The table lists work function and density of states near the Fermi level for 10 films that contain silicon, calculated at the r2SCAN level with the unnamed code. Geometries come from an earlier relaxation with PBEsol.

```
crystal          crystal structure    film  work function (eV)  DOS within 0.2 eV of the Fermi level (states/eV per atom)
TiTaSi4(100)                  Amm2   3.5 Å                4.73                                                       0.86
CaZrCo4Si4(010)               C2/m   5.7 Å                4.24                                                       0.68
ScVSi4(110)                   F222   6.2 Å                3.90                                                       0.64
CoRuSi4(110)                  C2/m   3.6 Å                4.68                                                       0.60
TiIrSi2(100)                Pmn2_1   7.8 Å                4.76                                                       0.51
PdPtSi2(010)                Pmc2_1   6.0 Å                4.90                                                       0.50
W2MoSi5Ge(010)                  Cm   4.5 Å                4.53                                                       0.48
CoNiSi4(001)                  C2/m   6.4 Å                5.01                                                       0.38
HfNiSi2(100)                Pmn2_1   7.7 Å                4.15                                                       0.35
HfPtSi2(010)                Pmn2_1  11.4 Å                3.89                                                       0.32
```

TiTaSi4(100) has the highest density of states near the Fermi level (0.86 states/eV per atom), HfPtSi2(010) the lowest (0.32 states/eV per atom). Density of states near the Fermi level and work function show no clear relation in this table.